## Computed values of Poisson's ratio, elastic constant C44 and elastic constant C33 across crystals that contain platinum

The following table contains 14 crystals that contain platinum. For each, the Poisson's ratio, elastic constant C44 and elastic constant C33 were computed with PET-OMat-S in UPET.

\begin{tabular}{lrrrr}
\hline
crystal & structure & Poisson's ratio & C44 (GPa) & C33 (GPa) \\
\hline
Zr2CuPt & P4/mmm & 0.4091 & 35.60 & 156.2 \\
PtPb2 & I4/mcm & 0.4069 & 7.46 & 87.2 \\
Pt6Si2Ge & P-6 & 0.4048 & 63.29 & 216.8 \\
FeCoPt & I4mm & 0.3980 & 82.20 & 202.4 \\
Al2CoPt & P4/mmm & 0.3815 & 99.60 & 212.2 \\
Al3NiCuPt & P4mm & 0.3712 & 89.22 & 190.5 \\
AlInPt5 & P4/mmm & 0.3664 & 59.72 & 215.0 \\
TiAgPt2 & P-6m2 & 0.3661 & 37.51 & 217.2 \\
Al4CdPt & R-3m & 0.3613 & 28.71 & 118.9 \\
AlCuPt2 & I4/mmm & 0.3332 & 85.54 & 243.3 \\
Fe2Co3Pt & P-3m1 & 0.3331 & 64.47 & 355.6 \\
NiPtRu2 & P3m1 & 0.3269 & 69.92 & 420.1 \\
MnFe6PdPt2 & P4mm & 0.3254 & 98.36 & 213.0 \\
CrFePt2 & P4/mmm & 0.1716 & 170.60 & 354.2 \\
\hline
\end{tabular}

A higher Poisson's ratio mostly goes together with a lower elastic constant C33 in this table. One departure from the trend concerns Pt6Si2Ge and Al4CdPt. With a Poisson's ratio of 0.4048, Pt6Si2Ge lies above Al4CdPt at 0.3613, but its elastic constant C33, 216.8 GPa, is higher than that of Al4CdPt, 118.9 GPa. NiPtRu2 and MnFe6PdPt2 have nearly the same Poisson's ratio (0.3269 and 0.3254), yet their elastic constants C33 differ clearly, at 420.1 GPa and 213.0 GPa.